Computed values of elastic constant C44 and transverse speed of sound, crystals that contain magnesium

Listed below are the elastic constant C44 and transverse speed of sound of 10 crystals that contain magnesium, as calculated with PBEsol in GPAW 26.7.0. The mean atomic mass in the table is not a calculated result. It follows directly from the formula.

```
crystal        structure  C44 (GPa)  transverse speed of sound (km/s)  mean atomic mass (u)
MgSiN2             I-42d        166                             5.509                  20.1
MgSiO3               R3c        144                             6.160                  20.1
Mg2Si       antifluorite         46                             4.794                  25.6
MgZn4S5              I-4         42                             2.824                  44.6
LiMg              P4/mmm         31                             3.541                  15.6
MgHgSn2As4           I-4         30                             1.968                  95.3
LaMg2Ag          Heusler         20                             1.848                  73.8
Mg3CdTe4           P-43m         17                             1.680                  87.0
MgZnSe2           P6_3mc         16                             2.157                  61.9
CsMg4As2P         P4/mmm         12                             2.498                  51.4
```

In most cases, the crystal with the higher mean atomic mass has the lower transverse speed of sound. This does not hold for MgSiN2 and LiMg. The mean atomic mass of MgSiN2 is higher (20.1 u against 15.6 u), but its transverse speed of sound of 5.509 km/s is higher than the 3.541 km/s of LiMg.